Minimum direct gap and volume per atom in a set of crystals of space group Cm

For 16 crystals of space group Cm, I calculated minimum direct gap and volume per atom with PBEsol in VASP, and the table collects them.

| crystal | minimum direct gap (eV) | volume per atom (Å³) |
|---|---|---|
| Cs6ZnSnTe6 | 1.132 | 47.358 |
| Cd3PbTe2Se2 | 1.216 | 31.913 |
| Zn3CdHg2Te6 | 0.261 | 31.107 |
| Y2AlGaAs4 | 0.604 | 27.838 |
| Si2Sn | 0.464 | 24.332 |
| Ga6As5P | 0.637 | 22.208 |
| AlGa4InP6 | 1.238 | 20.977 |
| B4SbAs3 | 1.160 | 14.664 |
| BaZr2PbO6 | 3.751 | 14.565 |
| Y2VAlO7 | 2.881 | 13.928 |
| CrW3O12 | 1.182 | 13.623 |
| YGa2N3 | 1.278 | 13.368 |
| MgGe2SnN4 | 1.435 | 13.323 |
| Ta2NbVO10 | 1.208 | 13.207 |
| LaSc5Al2O12 | 3.968 | 11.535 |
| Al2Ga2GeO8 | 3.004 | 10.448 |

- By and large, the minimum direct gap is smaller for crystals whose volume per atom is larger.
- Not every crystal follows the trend. For BaZr2PbO6 the volume per atom is 14.565 Å³, larger than the 13.207 Å³ of Ta2NbVO10, and still its minimum direct gap (3.751 eV) is larger than that of Ta2NbVO10 (1.208 eV).
- Cd3PbTe2Se2 and Ga6As5P break the pattern as well. The volume per atom of Cd3PbTe2Se2 is larger, at 31.913 Å³ compared with 22.208 Å³, but its minimum direct gap (1.216 eV) is larger than that of Ga6As5P (0.637 eV).